Crystals that contain oxygen compared by density and net spin moment per atom

Below are 11 crystals that contain oxygen. For each, the table gives density and net spin moment per atom, calculated with PBE in the unnamed plane-wave code. Calculations of this kind do not show whether all of these crystals can be made. Some exist only on paper.

| crystal | structure | density (g/cm³) | net moment per atom (μB) |
|---|---|---|---|
| CrAgO2 | C2/m | 6.564 | 0.000 |
| Cu2As2O7 | C2 | 4.425 | 0.164 |
| MnO | NiAs type | 5.424 | 0.000 |
| Ba3Nb2MnO9 | P-3m1 | 6.182 | 0.333 |
| Li4MnCo3O8 | P2/m | 4.720 | 0.374 |
| Fe3O4 | Fd-3m | 4.963 | 1.963 |
| V3MoO8 | Cm | 4.338 | 0.408 |
| AlCoAgO3 | Imm2 | 5.887 | 0.503 |
| La2ScFeO6 | P-6m2 | 5.313 | 0.430 |
| LaGd3O6 | P3m1 | 7.821 | 2.100 |
| La2CoRuO6 | P2_1/c | 7.063 | 0.500 |

Compare net spin moment per atom with density. No clear pattern emerges in this table.